### Crystals that contain tin compared by effective hole mass, mean nearest-neighbour distance, minimum optical phonon frequency and effective electron mass

The table lists effective hole mass, mean nearest-neighbour distance, minimum optical phonon frequency and effective electron mass for 10 crystals that contain tin. All values were calculated with PBE in VASP.

| crystal | structure | hole mass (mₑ) | mean nearest-neighbour distance (Å) | min. optical phonon at Γ (cm⁻¹) | electron mass (mₑ) |
|---|---|---|---|---|---|
| Ca2TiSnO6 | Amm2 | 1.5 | 2.009 | -35.53 | 1.125 |
| ZnSnTeSe | P3m1 | 0.5 | 2.674 | 25.64 | 0.328 |
| NaSnP | P6_3mc | 0.4 | 2.741 | 30.52 | 0.279 |
| ZrTiSn2O6 | R3m | 0.8 | 2.016 | 58.60 | 1.422 |
| GeSnS2 | R3m | 0.2 | 2.681 | 59.63 | 0.218 |
| HfSi2SnO8 | Cmmm | 1.6 | 1.857 | 92.66 | 0.364 |
| SnO2 | Pa-3 | 2.7 | 2.113 | 97.01 | 0.108 |
| SiGeSn2O8 | Immm | 1.4 | 1.881 | 99.17 | 0.210 |
| GeSnO4 | P-42_1m | 1.5 | 1.946 | 122.58 | 0.173 |
| GeSnO4 | P2_1/c | 1.5 | 1.936 | 128.16 | 0.178 |

Of all the crystals here, GeSnO4 (P2_1/c) has the highest minimum optical phonon frequency. Its value is 128.16 cm⁻¹. The lowest minimum optical phonon frequency is that of Ca2TiSnO6, -35.53 cm⁻¹. In most cases, the effective electron mass is smaller when the minimum optical phonon frequency is higher. This is a tendency, not a law.

Not every crystal fits. ZrTiSn2O6 has a higher minimum optical phonon frequency than ZnSnTeSe (58.60 cm⁻¹ against 25.64 cm⁻¹), but a larger effective electron mass (1.422 mₑ against 0.328 mₑ). Of the crystals listed, 4 contain germanium. On average their minimum optical phonon frequency is 102.39 cm⁻¹, against 44.82 cm⁻¹ for the rest. ZrTiSn2O6 and GeSnS2 have nearly the same minimum optical phonon frequency, 58.60 cm⁻¹ and 59.63 cm⁻¹. Their effective electron mass differs clearly: 1.422 mₑ against 0.218 mₑ. Look at the signs in this table. A negative frequency here stands for an imaginary one. Imaginary frequencies mean the structure is not stable in this form.